**Densities calculated for crystals of space group R3 that contain oxygen**

This table reports the densities of 15 crystals of space group R3 that contain oxygen, calculated with MACE-MPA-0 using MACE. Mean atomic masses were obtained from the formulas and are not outputs of the calculations.

| crystal | density (g/cm³) | mean atomic mass (u) |
|---|---|---|
| Cu3PO4F3 | 3.4 | 31.1 |
| Mg5CdO6 | 3.6 | 27.5 |
| ScAlO3 | 3.9 | 24.0 |
| ScAl3O6 | 3.9 | 22.2 |
| TiBe2GeO6 | 4.0 | 23.5 |
| CaSc2SnO6 | 4.5 | 34.5 |
| Ti2GaCuO6 | 5.1 | 32.5 |
| KLiTaNbO6 | 5.2 | 41.6 |
| Y3Sc2In3O12 | 5.5 | 44.7 |
| Li2TaVO6 | 5.5 | 34.2 |
| Sc2TiBiO6 | 5.8 | 44.3 |
| Al2Ga5BiO12 | 6.4 | 40.2 |
| LuScO3 | 7.0 | 53.6 |
| YScBi2O6 | 7.1 | 64.8 |
| NbAg2BiO6 | 7.1 | 61.4 |

Moving to entries with a higher density, one usually finds that the mean atomic mass is higher as well. This does not hold for TiBe2GeO6 compared with Cu3PO4F3. With a higher density, 4.0 g/cm³ versus 3.4 g/cm³, TiBe2GeO6 nonetheless has a lower mean atomic mass, 23.5 u versus 31.1 u. For Cu3PO4F3 the mean atomic mass is higher than for TiBe2GeO6, yet the density is lower. This follows from the volumes per atom, 15.4 Å³ for Cu3PO4F3 and 9.7 Å³ for TiBe2GeO6: the extra room taken up by each atom of Cu3PO4F3 outweighs its greater mass.